The table lists the Young's modulus, mean nearest-neighbour distance, minimum optical phonon frequency and maximum zone-centre phonon frequency without LO shift of 11 crystals that contain gallium, calculated with PBEsol in VASP.

```
crystal	structure	Young's modulus (GPa)	mean nearest-neighbour distance (Å)	min. optical phonon at Γ (cm⁻¹)	max. phonon at Γ, no LO shift (cm⁻¹)
GaTlTe2	I4/mcm	41.72	2.838	24.0	220.08
GaIn3Sb4	Pmm2	55.86	2.739	37.4	199.90
LaGaRu	P4/nmm	59.81	2.686	77.1	235.79
GaAlSb2	Pmc2_1	74.68	2.650	39.6	318.15
AlGaAu	P4mm	75.42	2.548	55.3	345.50
Al2Ga2Sb3P	Pm	79.18	2.519	38.1	399.59
TiGaNi2	Heusler	159.31	2.515	123.1	255.72
AlGa3InAs5	Imm2	95.61	2.476	46.6	368.51
Al2Ga2B3As7	I-4m2	143.76	2.249	51.9	598.71
AlGa2N3	Immm	410.84	2.066	163.1	604.62
AlGa3PN3	P3m1	201.88	1.980	68.1	703.76
```

At 163.1 cm⁻¹, the minimum optical phonon frequency of AlGa2N3 is the highest in the table. At 24.0 cm⁻¹, that of GaTlTe2 is the lowest. Minimum optical phonon frequency and Young's modulus mostly change together, with higher minimum optical phonon frequencies going along with higher Young's moduli. Compare LaGaRu and AlGa3InAs5. With 77.1 cm⁻¹, the minimum optical phonon frequency of LaGaRu is higher than the 46.6 cm⁻¹ of AlGa3InAs5, yet its Young's modulus, 59.81 GPa, is lower than 95.61 GPa. The mean minimum optical phonon frequency is 38.4 cm⁻¹ among the 3 crystals that contain antimony and 76.1 cm⁻¹ among the others. Whether every crystal listed here can actually be made is not settled by these calculations. Some of them are known only on paper.